# Calculated ionisation energy and mean nearest-neighbour distance of films that contain nitrogen

Calculations with PBEsol in GPAW 26.7.0 give the ionisation energy and mean nearest-neighbour distance of the 11 films that contain nitrogen shown in the table.

\begin{tabular}{lrrrr}
\hline
crystal & crystal structure & film & ionisation energy (eV) & mean nearest-neighbour distance (Å) \\
\hline
AlNO4(100) & P2\_1 & 3.9 Å & 7.926 & 1.4375 \\
Si2CN4(100) & Aea2 & 5.5 Å & 6.470 & 1.4675 \\
BN(110) & zinc blende & 3.8 Å & 6.282 & 1.4823 \\
MgGeN2(11-20) & P3m1 & 6.4 Å & 5.100 & 1.8595 \\
ZnGeN2(100) & Pna2\_1 & 10.9 Å & 5.580 & 1.8604 \\
CdGeN2(11-20) & P3m1 & 4.9 Å & 5.371 & 1.9051 \\
InAlN2(11-20) & P3m1 & 5.0 Å & 5.198 & 1.9065 \\
Al2PN(11-20) & P3m1 & 6.9 Å & 5.313 & 1.9688 \\
ScAlInN3(11-20) & P3m1 & 9.4 Å & 4.245 & 2.0565 \\
Al5P3N2(110) & – & 10 Å, N at the surface & 4.800 & 2.1122 \\
YScInN3(010) & Imm2 & 9.4 Å & 3.926 & 2.2549 \\
\hline
\end{tabular}

In most cases the mean nearest-neighbour distance is smaller where the ionisation energy is higher. CdGeN2(11-20) departs from this: its ionisation energy is higher than that of MgGeN2(11-20) (5.371 eV against 5.100 eV), yet its mean nearest-neighbour distance is larger (1.9051 Å against 1.8595 Å). The ionisation energy averages 4.456 eV among the 3 crystals that contain indium and 5.855 eV among the rest. AlNO4(100) has the highest ionisation energy in the table, at 7.926 eV, and YScInN3(010) the lowest, at 3.926 eV.